### Computed densities of states near the Fermi level of crystals of three elements

The following densities of states near the Fermi level of 12 crystals of three elements were calculated with the unnamed plane-wave code at the r2SCAN level. All crystal structures are those relaxed with LDA before the present runs. Unlike the other columns, the mean atomic mass follows directly from the formula.

<table>
<tr><th>crystal</th><th>structure</th><th>mean atomic mass (u)</th><th>DOS within 0.2 eV of the Fermi level (states/eV per atom)</th></tr>
<tr><td>Si5Ge2C3</td><td>Imm2</td><td>32.17</td><td>0.16</td></tr>
<tr><td>CoNi2O3</td><td>Immm</td><td>37.39</td><td>0.29</td></tr>
<tr><td>Fe3CoB2</td><td>Fmm2</td><td>41.35</td><td>0.57</td></tr>
<tr><td>HfVO4</td><td>P-4m2</td><td>48.90</td><td>0.20</td></tr>
<tr><td>Fe2Co3Ni3</td><td>P-4m2</td><td>58.07</td><td>0.59</td></tr>
<tr><td>Co4Ni3Cu</td><td>Pmmm</td><td>59.42</td><td>0.69</td></tr>
<tr><td>CoNiGe2</td><td>Pmc2_1</td><td>65.72</td><td>0.27</td></tr>
<tr><td>Co5NiPd2</td><td>P3m1</td><td>70.77</td><td>0.78</td></tr>
<tr><td>NiPdGe2</td><td>Pmc2_1</td><td>77.59</td><td>0.27</td></tr>
<tr><td>In4As3N</td><td>R3m</td><td>87.26</td><td>0.08</td></tr>
<tr><td>Hf4CN2</td><td>I4/mmm</td><td>107.71</td><td>0.43</td></tr>
<tr><td>Ta2AsP</td><td>Imm2</td><td>116.95</td><td>0.12</td></tr>
</table>

The densities of states near the Fermi level span 0.08 states/eV per atom (In4As3N) to 0.78 states/eV per atom (Co5NiPd2). Knowing the density of states near the Fermi level of a crystal here says little about its mean atomic mass.